Density and volume per atom for crystals of space group Cm

The table lists the density and volume per atom of 6 crystals of space group Cm, calculated with PET-OMat-S in UPET. The column for mean atomic mass is taken from the formula of each crystal rather than calculated.

```
crystal        density (g/cm³)  mean atomic mass (u)  volume per atom (Å³)
ScAl7N8                  3.241                    22                  11.1
Al3GaIn2N6               5.162                    39                  12.4
AlGa2P3                  3.439                    43                  20.9
AlGaIn2As3P              4.701                    73                  25.7
AlGaIn3As3P2             4.691                    73                  25.8
AlGa3In2SbAs5            4.985                    80                  26.7
```

Crystals with a higher mean atomic mass mostly have a larger volume per atom as well. The 3 crystals that contain arsenic have a mean volume per atom of 26.1 Å³, the others one of 14.8 Å³.